Table of band gap and electron affinity for films with (010) faces

In the table I have put together the band gap and electron affinity of 8 films with (010) faces. I calculated every value myself in SIESTA 5.4.2 at the PBEsol level. All structures were taken from an earlier relaxation with LDA.

| crystal | crystal structure | film | band gap (eV) | electron affinity (eV) |
|---|---|---|---|---|
| LaYSc2O6(010) | Cm | 5.1 Å | 3.14 | 0.8 |
| MgZn2S3(010) | Cc | 11.5 Å | 2.97 | 3.0 |
| YTaO4(010) | P2/c | 16.1 Å | 4.17 | 3.3 |
| Pb2SeS(010) | C2/m | 8.4 Å | 1.09 | 3.4 |
| AlGa4As5(010) | Cm | 8.0 Å | 1.02 | 4.0 |
| Ge5Te4S(010) | Cm | 8.1 Å | 0.60 | 4.0 |
| Sc2GeTe3Se(010) | Imm2 | 5.7 Å | 0.32 | 4.1 |
| Si2GeN4(010) | P2_1/m | 7.4 Å | 0.94 | 4.8 |

Of all the crystals in the table, YTaO4(010) has the largest band gap (4.17 eV) and Sc2GeTe3Se(010) the smallest (0.32 eV). Crystals with a larger band gap mostly have a smaller electron affinity, though this is a tendency and not a strict rule. I noticed at least one case that does not fit. With 4.17 eV, the band gap of YTaO4(010) is larger than the 3.14 eV of LaYSc2O6(010), but the electron affinity of YTaO4(010) is larger, at 3.3 eV against 0.8 eV.